### Tellurium-doped crystals that contain arsenic: change in volume per atom and distance to the site's neighbours

Calculated with PET-OMAD-S in UPET, the change in volume per atom and distance to the site's neighbours of 10 tellurium-doped crystals that contain arsenic are summarized in the following table.

```
crystal       crystal structure                                                                defect  change in volume (%)  mean distance to neighbours (Å)
In4As3P                    Pmm2                                            Te-doped, cell of 32 atoms                  1.61                           2.8651
Al5Sb2As3                    C2                                            Te-doped, cell of 30 atoms                 −0.07                           2.7207
Mg2AsCl                    P3m1  Te-doped, −1.2% biaxial strain in the (0001) plane, cell of 36 atoms                  1.37                           2.6849
Nb2AsP                     Imm2                                            Te-doped, cell of 36 atoms                  1.82                           2.6849
Al2GaInSbAs3                 Pm                                            Te-doped, cell of 32 atoms                  0.11                           2.7285
Ga5Sb3As2                   R3m                                            Te-doped, cell of 30 atoms                  0.40                           2.7062
Al3SbAs2                   P3m1                                            Te-doped, cell of 24 atoms                 −0.11                           2.6888
Mg2Si2AsP3                   C2                                            Te-doped, cell of 64 atoms                  0.74                           2.7047
AlGa2In3As6                P3m1                                            Te-doped, cell of 36 atoms                  1.73                           2.7866
Al4Sb3As                  P-43m                                            Te-doped, cell of 32 atoms                 −0.03                           2.7307
```

The change in volume per atom and the distance to the site's neighbours do not appear to be related in any systematic way here.